# Calculated maximum gap near the Fermi level, defect formation energy and maximum shift of a host atom for point defects in crystals that contain indium

Below are calculated maximum gap near the Fermi level, defect formation energy and maximum shift of a host atom for 8 point defects in crystals that contain indium. Method: PBE, program: VASP.

| crystal | crystal structure | defect | max. gap near the Fermi level (eV) | defect formation energy (eV) | max. shift of a host atom (Å) |
|---|---|---|---|---|---|
| AlInO3 | R32 | In vacancy, cell of 39 atoms | 2.094 | 6.733 | 0.49 |
| ScInO3 | R32 | O vacancy (site 1 of 2), cell of 39 atoms | 2.182 | 3.857 | 0.31 |
| In2SiGeO7 | Cm | O vacancy (site 2 of 5), cell of 32 atoms | 2.010 | 3.222 | 0.68 |
| Al2GaInO6 | R3 | Al interstitial, cell of 41 atoms | 2.129 | 3.190 | 0.89 |
| Al3Ga2InAs6 | Cm | In-on-Al antisite (site 3 of 3), cell of 24 atoms | 0.551 | 0.655 | 0.17 |
| AlInAsP | Pmm2 | As-on-P antisite, cell of 32 atoms | 0.878 | 0.123 | 0.08 |
| Y9Sc2InN12 | C2/m | Sc-on-Y antisite (site 2 of 4), cell of 24 atoms | 0.487 | −0.058 | 0.10 |
| ScInN2 | Amm2 | Sc-on-In antisite (site 2 of 3), cell of 24 atoms | 0.912 | −4.614 | 0.08 |

Of all the crystals here, the Sc-on-Y antisite in Y9Sc2InN12 has the smallest maximum gap near the Fermi level, 0.487 eV, and the O vacancy in ScInO3 the largest, 2.182 eV. Crystals with a higher defect formation energy mostly have a larger maximum gap near the Fermi level as well, though not in every case. The In-on-Al antisite in Al3Ga2InAs6 and the Sc-on-In antisite in ScInN2 go against this. The In-on-Al antisite in Al3Ga2InAs6 has the higher defect formation energy of the two (0.655 eV against −4.614 eV), yet its maximum gap near the Fermi level is smaller: 0.551 eV against 0.912 eV. 4 of the crystals contain oxygen. Their maximum gap near the Fermi level averages 2.104 eV, while the others come to 0.707 eV.